Table of shear modulus, Debye temperature, effective hole mass and longitudinal speed of sound for crystals that contain iodine

For 7 crystals that contain iodine, the shear modulus, Debye temperature, effective hole mass and longitudinal speed of sound were calculated with PBEsol in CP2K 2026.2. The results follow.

| crystal | structure | shear modulus (GPa) | elastic Debye temperature (K) | hole mass (mₑ) | longitudinal speed of sound (km/s) |
|---|---|---|---|---|---|
| CsPbI3 | cubic perovskite | 7.3 | 112 | 0.11 | 2.359 |
| In3IBr2 | P-6m2 | 4.4 | 97 | 0.17 | 2.217 |
| Tl3IBr2 | P-6m2 | 5.5 | 91 | 0.32 | 2.005 |
| CuI | zinc blende | 17.2 | 191 | 0.34 | 3.514 |
| K4I3Cl | Pm-3m | 6.8 | 147 | 1.02 | 2.761 |
| K3IBr2 | P-6m2 | 6.7 | 149 | 1.21 | 2.782 |
| K4ICl3 | Pm-3m | 8.6 | 195 | 1.22 | 3.407 |

K4ICl3 shows the largest effective hole mass of the set, 1.22 mₑ, and CsPbI3 the smallest, 0.11 mₑ. The effective hole mass and the Debye temperature broadly increase together across the table. An exception is Tl3IBr2. With a larger effective hole mass than CsPbI3 (0.32 mₑ and 0.11 mₑ), it has the lower Debye temperature (91 K and 112 K). With almost equal effective hole masses, 1.21 mₑ for K3IBr2 and 1.22 mₑ for K4ICl3, the two crystals still differ markedly in Debye temperature: 149 K against 195 K. For the 3 entries that contain potassium, the mean effective hole mass comes to 1.15 mₑ. For the rest it is 0.24 mₑ.